### Shear modulus and transverse speed of sound of crystals of four elements

Using LAMMPS with EAM, I obtained shear modulus and transverse speed of sound for 11 crystals of four elements. These are listed in the table.

```
crystal       structure  shear modulus (GPa)  transverse speed of sound (km/s)
Ta4Co2WMo        P4/nmm                51.74                              1.88
FeNiPdPt           P2/m                53.31                              1.99
Fe3CoNi5Pt3        Pmmm                54.33                              2.05
Fe3CoNi5Pt3        Pmm2                55.31                              2.05
FeCoNiPd           P2/m                51.92                              2.34
CoNi12PdPt2        Fmm2                65.49                              2.39
Ti4CoNiCu2       P2_1/m                35.80                              2.40
FeCo2Ni4Pt         P4mm                64.23                              2.41
CoNi5CuPt    I2_12_12_1                73.22                              2.55
TiNiWMo           F-43m                74.90                              2.67
AlAgPt2Mo12        P2/m               106.47                              3.15
```

In most cases I see a higher shear modulus go along with a higher transverse speed of sound. This does not hold for Ti4CoNiCu2 and Fe3CoNi5Pt3 (Pmmm). Although Ti4CoNiCu2 has the higher transverse speed of sound (2.40 km/s against 2.05 km/s), its shear modulus of 35.80 GPa is lower than that of Fe3CoNi5Pt3 (Pmmm), 54.33 GPa.

CoNi12PdPt2 and Ti4CoNiCu2 have nearly the same transverse speed of sound (2.39 km/s and 2.40 km/s), but clearly different shear moduli: 65.49 GPa and 35.80 GPa. Of all the crystals, AlAgPt2Mo12 has the highest transverse speed of sound, at 3.15 km/s, and Ta4Co2WMo has the lowest, at 1.88 km/s. Averaged over the 8 crystals that contain cobalt, the transverse speed of sound is 2.26 km/s, against 2.60 km/s for the remaining ones.